### Density of states near the Fermi level and Fermi velocity, calculated for crystals of space group R3m that contain carbon

We calculated density of states near the Fermi level and Fermi velocity for 6 crystals of space group R3m that contain carbon with rVV10, running VASP. The values follow. Structures come from an earlier relaxation with PBEsol. The mean atomic masses are fixed by the formulas and were not calculated.

| crystal | mean atomic mass (u) | DOS within 0.2 eV of the Fermi level (states/eV per atom) | mean Fermi velocity (×10⁵ m/s) |
|---|---|---|---|
| TaVCN | 64.5 | 0.4 | 4.6 |
| TiWPC | 68.7 | 0.5 | 3.9 |
| ZrTaCN | 74.5 | 0.3 | 7.6 |
| TaNbCN | 75.0 | 0.3 | 7.9 |
| TaMoCN | 75.7 | 0.4 | 5.7 |
| TaWCN | 97.7 | 0.3 | 6.8 |

At the ends of the Fermi velocity range stand TiWPC, with 3.9 ×10⁵ m/s, and TaNbCN, with 7.9 ×10⁵ m/s. Broadly, Fermi velocity falls as density of states near the Fermi level rises.